The following table gathers calculated maximum gap near the Fermi level and maximum atomic spin moment for 7 point defects in crystals that contain oxygen. The calculations were performed in the unnamed plane-wave code at the r2SCAN0 level. All structures had been relaxed beforehand at the r2SCAN level.

| crystal | crystal structure | defect | max. gap near the Fermi level (eV) | max. spin moment of an atom (μB) |
|---|---|---|---|---|
| Mg2ZnO3 | P-3m1 | Mg vacancy (site 1 of 3), cell of 47 atoms | 4.918 | 0.30 |
| CaWO4 | I4_1/a | Bi-doped, cell of 48 atoms | 4.492 | 0.20 |
| MgZnGe2O6 | R3 | N-doped, cell of 40 atoms | 4.407 | 0.64 |
| In2O3 | Pbcn | N-doped, cell of 40 atoms | 3.117 | 0.71 |
| AlGa3O6 | R3 | Al vacancy, cell of 39 atoms | 3.071 | 0.65 |
| MgZnO2 | C2/m | Au-doped, cell of 24 atoms | 2.909 | 0.53 |
| ScGaCu2O4 | P-3m1 | Cd-doped, cell of 32 atoms | 2.588 | 0.18 |

At 0.71 μB, the maximum atomic spin moment of N-doped In2O3 is the largest in the table, whereas that of Cd-doped ScGaCu2O4, at 0.18 μB, is the smallest. Within this table, the maximum gap near the Fermi level and the maximum atomic spin moment show no clear relation to one another. With maximum gaps near the Fermi level of 4.492 eV and 4.407 eV, Bi-doped CaWO4 and N-doped MgZnGe2O6 are hardly distinguishable in this respect, yet the maximum atomic spin moment is 0.20 μB for the one and 0.64 μB for the other.